# Crystals of four elements compared by band gaps

For 6 crystals of four elements, the band gaps listed here come from calculations with LDA, carried out in FLEUR. The structures themselves were not optimized in this step but had already been relaxed with r2SCAN. The mean atomic mass listed in the table is not a result of the calculations. It follows directly from the chemical formula.

<table>
<tr><th>crystal</th><th>band gap (eV)</th><th>mean atomic mass (u)</th></tr>
<tr><td>TaMoCN (Pmm2)</td><td>0.00</td><td>75.73</td></tr>
<tr><td>Pd2Pt2Si3Ge (Pm)</td><td>0.00</td><td>94.99</td></tr>
<tr><td>ZnCdTeSe (Pmm2)</td><td>0.30</td><td>96.09</td></tr>
<tr><td>Mg3CdTeS3 (P3m1)</td><td>0.78</td><td>51.14</td></tr>
<tr><td>Al3In2As3P2 (R3m)</td><td>0.69</td><td>59.73</td></tr>
<tr><td>Al4NiCu2Rh (Pmm2)</td><td>0.00</td><td>49.58</td></tr>
</table>

No consistent relation between the band gap and the mean atomic mass emerges from these values.